**Maximum zone-centre phonon frequency without LO shift, Grüneisen parameter and elastic constant C33 of crystals of space group P3m1**

We now look at 10 crystals of space group P3m1. Their maximum zone-centre phonon frequency without LO shift, Grüneisen parameter and elastic constant C33, as given below, come from PET-OMAD-S calculations carried out in UPET 0.3.1.

\begin{tabular}{lrrr}
\hline
crystal & max. phonon at Γ, no LO shift (cm⁻¹) & Grüneisen parameter at 300 K & C33 (GPa) \\
\hline
YScN2 & 550.2 & 1.04 & 207.72 \\
Al3P2N & 660.3 & 0.98 & 220.76 \\
Al3PN2 & 716.0 & 0.82 & 317.45 \\
AlBSbP & 653.4 & 0.78 & 220.43 \\
MgZnBeTe3 & 466.1 & 0.75 & 90.39 \\
Zn2TeS & 294.6 & 0.71 & 118.70 \\
Ga3AsP2 & 358.1 & 0.62 & 147.74 \\
Al2BAs3 & 618.6 & 0.59 & 177.15 \\
AlInP2 & 404.9 & 0.45 & 146.21 \\
Cd2HgS3 & 288.3 & 0.28 & 91.24 \\
\hline
\end{tabular}

There is a general tendency for the elastic constant C33 to be higher in crystals whose maximum zone-centre phonon frequency without LO shift is higher. Compare MgZnBeTe3 with Zn2TeS. Although the maximum zone-centre phonon frequency without LO shift of MgZnBeTe3 (466.1 cm⁻¹) is higher than that of Zn2TeS (294.6 cm⁻¹), the elastic constant C33 of MgZnBeTe3 (90.39 GPa) is lower than that of Zn2TeS (118.70 GPa). If we separate out the 3 crystals that contain nitrogen, their elastic constant C33 averages 248.64 GPa. For the rest, the average is 141.69 GPa. Among these crystals, Al3PN2 has the highest elastic constant C33, at 317.45 GPa, and MgZnBeTe3 the lowest elastic constant C33, at 90.39 GPa.